Here you will find calculated values of the longitudinal speed of sound, formation energy, elastic constant C44 and Debye temperature for 11 crystals of two elements. The calculations were done with PET-OMat-S in UPET.

```
crystal    structure  longitudinal speed of sound (km/s)  formation energy (eV/atom)  C44 (GPa)  elastic Debye temperature (K)
HfIr3     Cu3Au type                                4.88                     -0.8053     200.63                         369.52
In2S3           R-3c                                4.58                     -0.5267      16.40                         254.13
PdP2            Pa-3                                6.47                     -0.4157      61.91                         483.01
TiNi       CsCl type                                5.50                     -0.3569      47.54                         316.03
Ni3Ge     Cu3Au type                                5.81                     -0.2837     108.31                         459.46
Ta2Mo3          R-3m                                5.19                     -0.1648     103.70                         341.80
FePd3         P4/mmm                                4.35                     -0.0980      81.38                         313.30
NbMo       CsCl type                                5.55                     -0.0937      39.62                         321.12
Co2Ni         I4/mmm                                5.77                      0.0038     139.20                         486.60
Ti2Ta    cubic Laves                                3.91                      0.1924       8.28                         157.58
Au4W            I4/m                                3.17                      0.3919      32.52                         127.32
```

Of all crystals in the table, HfIr3 has the highest elastic constant C44 (200.63 GPa) and Ti2Ta the lowest (8.28 GPa). Crystals with a higher elastic constant C44 mostly have a higher Debye temperature as well, though not in every case. HfIr3 and PdP2 go against this tendency. The elastic constant C44 of HfIr3 (200.63 GPa) is higher than that of PdP2 (61.91 GPa), yet its Debye temperature (369.52 K) is lower than the Debye temperature of PdP2 (483.01 K).